This memo covers 6 crystals that contain lutetium. For each, transverse speed of sound, mean nearest-neighbour distance and entropy at 298 K were calculated with PBEsol, using VASP.

| crystal | transverse speed of sound (km/s) | mean nearest-neighbour distance (Å) | entropy at 298 K (J/(K·mol of atoms)) |
|---|---|---|---|
| Lu2ZrB6 (R-3m) | 4.85 | 2.0751 | 14.87 |
| LuN (rock salt) | 3.59 | 2.3492 | 23.46 |
| LuOs2Si2 (I4/mmm) | 2.59 | 2.5285 | 30.27 |
| Lu3YPt4Sb4 (P-43m) | 2.16 | 2.7943 | 39.76 |
| LuPtSb (half-Heusler) | 2.13 | 2.7947 | 40.24 |
| LuPd2Sn (Heusler) | 1.66 | 2.8675 | 45.97 |

The crystal ranked first in transverse speed of sound is last in mean nearest-neighbour distance, and so on down the whole table.